None of the numbers in this table were measured. They are the Debye temperature, bulk modulus and volume per atom of 10 crystals that contain scandium, computed with PBEsol in VASP.

| crystal | structure | elastic Debye temperature (K) | bulk modulus (GPa) | volume per atom (Å³) |
|---|---|---|---|---|
| Y2Sc4InN7 | I4mm | 687.88 | 185 | 12.37 |
| Sc4ZnCdO8 | F-43m | 535.45 | 157 | 12.38 |
| Sc5AlN6 | P31m | 624.95 | 171 | 12.67 |
| Ca2ScBiO6 | R-3 | 491.74 | 125 | 13.19 |
| ScInN2 | P-4m2 | 395.47 | 141 | 14.84 |
| ScMnS2 | P4/mmm | 433.62 | 83 | 16.60 |
| ScAlP2 | P4/mmm | 538.87 | 101 | 17.31 |
| ScSi | Cmcm | 584.92 | 108 | 17.66 |
| ScAg2SbS4 | P2/m | 247.09 | 81 | 19.42 |
| Sc3GeSn | Pm-3m | 342.63 | 67 | 24.38 |

The bulk modulus ranges from 67 GPa for Sc3GeSn up to 185 GPa for Y2Sc4InN7. Crystals with a larger volume per atom tend to have a lower bulk modulus. Compare ScSi and ScMnS2: the volume per atom is larger for ScSi (17.66 Å³, against 16.60 Å³), while the bulk modulus is higher (108 GPa, against 83 GPa).